# Table: minimum direct gap and effective hole mass of crystals that contain hafnium

For 9 crystals that contain hafnium, the minimum direct gap and effective hole mass were calculated with r2SCAN using the unnamed code. The results are tabulated below. Unlike the other columns, the mean atomic mass followed directly from the formula.

| crystal | structure | minimum direct gap (eV) | mean atomic mass (u) | hole mass (mₑ) |
|---|---|---|---|---|
| SrCaHf2O6 | I-42m | 4.781 | 58.07 | 0.9 |
| KScHf2O6 | I-42m | 3.672 | 53.70 | 1.2 |
| HfSi4GeN8 | Pm | 3.443 | 33.97 | 1.2 |
| LaHfNO2 | I2_12_12_1 | 3.079 | 72.68 | 1.2 |
| HfSnO4 | P-3m1 | 2.981 | 60.20 | 1.7 |
| Hf3Ge3N8 | Cc | 2.878 | 61.82 | 1.7 |
| HfSiSn2O8 | Pm | 2.701 | 47.67 | 1.8 |
| HfTi3O8 | Immm | 2.533 | 37.51 | 2.3 |
| KScHf2O6 | P4/mmm | 2.413 | 53.70 | 1.3 |

The largest minimum direct gap in the table was found for SrCaHf2O6, at 4.781 eV. The smallest minimum direct gap was that of KScHf2O6 (P4/mmm), at 2.413 eV. The table showed a tendency for the effective hole mass to be smaller in crystals whose minimum direct gap was larger. Against this tendency, the effective hole mass of HfSiSn2O8 (1.8 mₑ) was larger than that of KScHf2O6 (P4/mmm) (1.3 mₑ), even though HfSiSn2O8 had the larger minimum direct gap (2.701 eV against 2.413 eV).